Calculations with r2SCAN+rVV10 in the unnamed plane-wave code have given us the mean nearest-neighbour distance, minimum direct gap and density of 9 crystals of three elements, which are set out in the table below. The mean atomic mass in the table is not a result of the calculations but follows directly from the formula.

| crystal | structure | mean nearest-neighbour distance (Å) | minimum direct gap (eV) | density (g/cm³) | mean atomic mass (u) |
|---|---|---|---|---|---|
| Zn2HgTe3 | P1 | 2.6688 | 0.68 | 7.261 | 119 |
| Pt2SnS6 | P-3m1 | 2.4474 | 1.40 | 6.423 | 78 |
| ScAuO2 | P6_3/mmc | 2.0573 | 2.29 | 8.332 | 68 |
| LaTaO4 | P2/c | 2.0005 | 4.69 | 7.775 | 64 |
| Y6AlN7 | C2/m | 2.3180 | 1.15 | 5.659 | 47 |
| Nb4Cu2O11 | C2/m | 1.8720 | 0.69 | 4.824 | 40 |
| MgZnO2 | Pmc2_1 | 1.9595 | 2.62 | 4.312 | 30 |
| PdN2O6 | P2_1/c | 1.3280 | 1.85 | 3.628 | 26 |
| MgCO3 | R-3c | 1.4457 | 6.39 | 3.053 | 17 |

The largest mean nearest-neighbour distance in the table belongs to Zn2HgTe3 (2.6688 Å), and the smallest to PdN2O6 (1.3280 Å). In most cases, the crystals whose mean atomic mass is higher are also those whose mean nearest-neighbour distance is larger. The comparison between ScAuO2 and Y6AlN7 runs the other way. Although the mean atomic mass of ScAuO2 is higher, at 68 u against 47 u, its mean nearest-neighbour distance is smaller, at 2.0573 Å against 2.3180 Å.